Calculated densities of states near the Fermi level of crystals of three elements

For 15 crystals of three elements, the table reports densities of states near the Fermi level as obtained from calculations with PBEsol+D3(BJ). These calculations were carried out in GPAW. The crystal structures were relaxed beforehand with PBE+D3(BJ). Unlike the other columns, the mean atomic mass comes from the formula alone.

```
crystal   structure  mean atomic mass (u)  DOS within 0.2 eV of the Fermi level (states/eV per atom)
HgSnSe3        P3m1                   111                                                       0.52
AuIO4         I-42m                    65                                                       0.21
Zn2BiBr         R3m                   105                                                       0.17
GaSbI         P-3m1                   106                                                       0.40
Zn3CdO4        P4mm                    47                                                       0.07
Hg2BiBr         R3m                   173                                                       0.18
ZnGeN2        P-6m2                    42                                                       0.37
Ga3InTe4       P3m1                   104                                                       0.02
InSbTe3         P-1                   124                                                       0.28
AlBP2         P-3m1                    25                                                       0.31
Zn2SbBr         R3m                    83                                                       0.14
AlInP2        P-3m1                    51                                                       0.40
AlPN2         P-6m2                    21                                                       0.37
GaAlP2        P-3m1                    40                                                       0.30
In2SbBr       P-6m2                   108                                                       0.45
```

Of the crystals listed, HgSnSe3 has the highest density of states near the Fermi level, at 0.52 states/eV per atom. The lowest density of states near the Fermi level belongs to Ga3InTe4, at 0.02 states/eV per atom. The density of states near the Fermi level and the mean atomic mass do not appear to be related in any clear way in these data.